### Point defects in crystals that contain selenium: defect formation energy, outward shift of the neighbours, maximum gap near the Fermi level and maximum shift of a host atom

Here are 9 point defects in crystals that contain selenium, with their defect formation energy, outward shift of the neighbours, maximum gap near the Fermi level and maximum shift of a host atom as calculated with PBE+D3(BJ) using GPAW 26.7.0.

```json
[
  {"crystal": "Mo2Se3S", "crystal structure": "P3m1", "defect": "Se-on-Mo antisite (next to 6 Se), cell of 24 atoms", "defect formation energy (eV)": 5.269, "mean outward shift of neighbours (Å)": 0.095, "max. gap near the Fermi level (eV)": 0.236, "max. shift of a host atom (Å)": 0.21},
  {"crystal": "TiSnSeS3", "crystal structure": "P3m1", "defect": "Se-on-Ti antisite, cell of 24 atoms", "defect formation energy (eV)": 4.408, "mean outward shift of neighbours (Å)": 0.043, "max. gap near the Fermi level (eV)": 0.221, "max. shift of a host atom (Å)": 0.18},
  {"crystal": "Zr2SeS3", "crystal structure": "P3m1", "defect": "Se-on-S antisite (site 1 of 3), cell of 24 atoms", "defect formation energy (eV)": 0.563, "mean outward shift of neighbours (Å)": 0.029, "max. gap near the Fermi level (eV)": 0.350, "max. shift of a host atom (Å)": 0.04},
  {"crystal": "HfSeS", "crystal structure": "P2_1/m", "defect": "Se-on-S antisite, cell of 24 atoms", "defect formation energy (eV)": 0.556, "mean outward shift of neighbours (Å)": 0.022, "max. gap near the Fermi level (eV)": 0.450, "max. shift of a host atom (Å)": 0.03},
  {"crystal": "Ga4Se3S", "crystal structure": "P3m1", "defect": "S-on-Se antisite (site 2 of 3), cell of 32 atoms", "defect formation energy (eV)": -0.331, "mean outward shift of neighbours (Å)": -0.034, "max. gap near the Fermi level (eV)": 0.919, "max. shift of a host atom (Å)": 0.03},
  {"crystal": "W4SeS7", "crystal structure": "P3m1", "defect": "S vacancy (site 5 of 7), cell of 47 atoms", "defect formation energy (eV)": 3.565, "mean outward shift of neighbours (Å)": -0.046, "max. gap near the Fermi level (eV)": 0.433, "max. shift of a host atom (Å)": 0.05},
  {"crystal": "MoSeS", "crystal structure": "P-6m2", "defect": "Se vacancy, cell of 23 atoms", "defect formation energy (eV)": 2.858, "mean outward shift of neighbours (Å)": -0.049, "max. gap near the Fermi level (eV)": 0.324, "max. shift of a host atom (Å)": 0.06},
  {"crystal": "GaSe", "crystal structure": "R3m", "defect": "Ga vacancy (site 2 of 2), −1% biaxial strain in the (0001) plane, cell of 27 atoms", "defect formation energy (eV)": 2.387, "mean outward shift of neighbours (Å)": -0.363, "max. gap near the Fermi level (eV)": 1.159, "max. shift of a host atom (Å)": 1.26},
  {"crystal": "Ga8Se7S", "crystal structure": "P3m1", "defect": "Se vacancy (site 7 of 7), cell of 47 atoms", "defect formation energy (eV)": 2.774, "mean outward shift of neighbours (Å)": -0.363, "max. gap near the Fermi level (eV)": 0.366, "max. shift of a host atom (Å)": 0.36}
]
```

By and large, the larger the maximum gap near the Fermi level, the lower the defect formation energy. The S vacancy in W4SeS7 and the Se-on-S antisite in Zr2SeS3 go against this tendency. The S vacancy in W4SeS7 has the larger maximum gap near the Fermi level (0.433 eV against 0.350 eV), yet its defect formation energy is higher than that of the Se-on-S antisite in Zr2SeS3: 3.565 eV compared with 0.563 eV.

Among the 3 crystals that contain gallium, the mean maximum gap near the Fermi level is 0.815 eV. For all the others it is 0.336 eV. Looking at maximum gap near the Fermi level alone, the Ga vacancy in GaSe leads with 1.159 eV, and the Se-on-Ti antisite in TiSnSeS3 trails with 0.221 eV.

Energies of the defects, all neutral, are given for atoms exchanged with the pure elements.